Below are densities for 10 crystals that contain vanadium. These are calculated values, obtained with PBEsol in GPAW. Mean atomic masses are given from the formula and are not calculation results.

| crystal | density (g/cm³) | mean atomic mass (u) |
|---|---|---|
| Hf2VC3 (P2/m) | 10.97 | 74.0 |
| TaVCN (Pmm2) | 10.76 | 64.5 |
| VCrBi2 (P-3m1) | 9.95 | 130.2 |
| VAg3 (Cu3Au type) | 9.40 | 93.6 |
| VGe2Pb (P4/mmm) | 7.28 | 100.9 |
| Ti2VFe3 (P-3m1) | 7.17 | 52.4 |
| ZrVSiC (R3m) | 5.59 | 45.6 |
| Ti3VSi4 (Pm) | 4.51 | 38.4 |
| TiVO4 (Cmmm) | 4.46 | 27.1 |
| VAlC2 (R3m) | 3.62 | 25.5 |

Where the mean atomic mass is higher, the density is mostly higher too. VGe2Pb and TaVCN go against this tendency. VGe2Pb has the higher mean atomic mass of the two (100.9 u against 64.5 u). Yet its density is lower: 7.28 g/cm³ against 10.76 g/cm³. VGe2Pb is less dense than TaVCN even though its atoms are heavier. This is because its atoms take up more room, at 23.00 Å³ per atom against 9.95 Å³. Averaged over the 3 crystals that contain titanium, the density is 5.38 g/cm³. Over the remaining crystals it is 8.22 g/cm³.